The formation energy, Debye temperature and shear modulus of 9 crystals that contain bismuth were calculated with PBEsol, using VASP, and are collected in the table. The mean atomic mass follows from the formula alone and was not calculated.

\begin{tabular}{lrrrrr}
\hline
crystal & structure & formation energy (eV/atom) & mean atomic mass (u) & elastic Debye temperature (K) & shear modulus (GPa) \\
\hline
Na2NbBiO6 & R3 & -1.882 & 44.39 & 481.11 & 66.9 \\
CdBi2O6 & P-31m & -0.920 & 69.60 & 290.89 & 36.2 \\
TbBi & rock salt & -0.917 & 183.95 & 177.99 & 28.0 \\
BiCN2F & Cmcm & -0.529 & 53.60 & 343.22 & 41.0 \\
PdBiSe & P2\_13 & -0.396 & 131.46 & 211.53 & 31.0 \\
Mg3BiAs & C2/m & -0.388 & 71.36 & 224.49 & 18.5 \\
AlIn2Bi3 & P3m1 & 0.082 & 147.26 & 154.65 & 16.0 \\
RuBi2 & Pnnm & 0.103 & 173.01 & 254.29 & 59.1 \\
Rh2Bi & antifluorite & 0.172 & 138.27 & 223.61 & 37.9 \\
\hline
\end{tabular}

The shear modulus ranges from 16.0 GPa for AlIn2Bi3 to 66.9 GPa for Na2NbBiO6. A higher Debye temperature generally goes with a higher shear modulus in this set. Mg3BiAs and PdBiSe depart from this tendency. Mg3BiAs has the higher Debye temperature (224.49 K against 211.53 K), yet its shear modulus (18.5 GPa) is lower than that of PdBiSe (31.0 GPa).